Summary: band gap, ionisation energy and electron affinity of films with (11-20) faces

The table lists the band gap, ionisation energy and electron affinity of 10 films with (11-20) faces, which I calculated with LDA in Quantum ESPRESSO. All structures come from an earlier relaxation with r2SCAN.

| crystal | crystal structure | film | band gap (eV) | ionisation energy (eV) | electron affinity (eV) |
|---|---|---|---|---|---|
| InAlN2(11-20) | R3m | 9.9 Å | 0.853 | 5.476 | 4.6 |
| HgPbS2(11-20) | R3m | 8.2 Å | 1.260 | 5.440 | 4.2 |
| CsClO3(11-20) | R3m | 9.5 Å | 5.277 | 6.615 | 1.3 |
| Ca2BrN(11-20) | R-3m | 5.5 Å | 0.484 | 3.218 | 2.7 |
| ScAl2InN4(11-20) | P3m1 | 8.3 Å | 1.438 | 5.063 | 3.6 |
| MgScGaO4(11-20) | R3m | 4.9 Å | 2.983 | 5.893 | 2.9 |
| CdHgS2(11-20) | R3m | 8.3 Å | 1.012 | 5.997 | 5.0 |
| HgCdTe2(11-20) | P3m1 | 6.9 Å | 1.281 | 5.513 | 4.2 |
| KBrO3(11-20) | R3m | 17.8 Å | 3.893 | 6.687 | 2.8 |
| Mg3Se2S(11-20) | P3m1 | 6.2 Å | 2.537 | 6.091 | 3.6 |

KBrO3(11-20) has the highest ionisation energy in the table (6.687 eV), and Ca2BrN(11-20) has the lowest ionisation energy (3.218 eV). Broadly, the band gap rises with the ionisation energy across the table, though not in every case. CdHgS2(11-20) and ScAl2InN4(11-20) go against this. CdHgS2(11-20) has the higher ionisation energy of the two (5.997 eV against 5.063 eV), but its band gap of 1.012 eV is smaller than the 1.438 eV of ScAl2InN4(11-20).